**A table of net spin moments per atom for crystals that contain oxygen**

For 6 crystals that contain oxygen, the net spin moments per atom were calculated with HSE06. The calculations were done in VASP. The table shows the results. Before these calculations, all structures were relaxed with PBEsol. The mean atomic mass depends only on the chemical formula. It is therefore not a calculated property.

```
crystal     structure  net moment per atom (μB)  mean atomic mass (u)
Nd2MnO4        I4/mmm                       1.3                    58
CdNi3O4         Pm-3m                       0.7                    44
TaNbCr2O8        Imm2                       0.5                    42
Hf2TiNbO8          P2                       0.1                    52
Zn2CuAs2O8        P-1                       0.1                    36
NaFeO2           C2/m                       0.0                    28
```

Most crystals with a higher mean atomic mass also show a larger net spin moment per atom. This does not have to hold for every pair. The trend does not hold for Hf2TiNbO8 and TaNbCr2O8. Hf2TiNbO8 has a mean atomic mass of 52 u, while TaNbCr2O8 has 42 u. However, Hf2TiNbO8 has a net spin moment per atom of 0.1 μB, which is smaller than the 0.5 μB of TaNbCr2O8. The net spin moment per atom ranges from 0.0 μB for NaFeO2 to 1.3 μB for Nd2MnO4.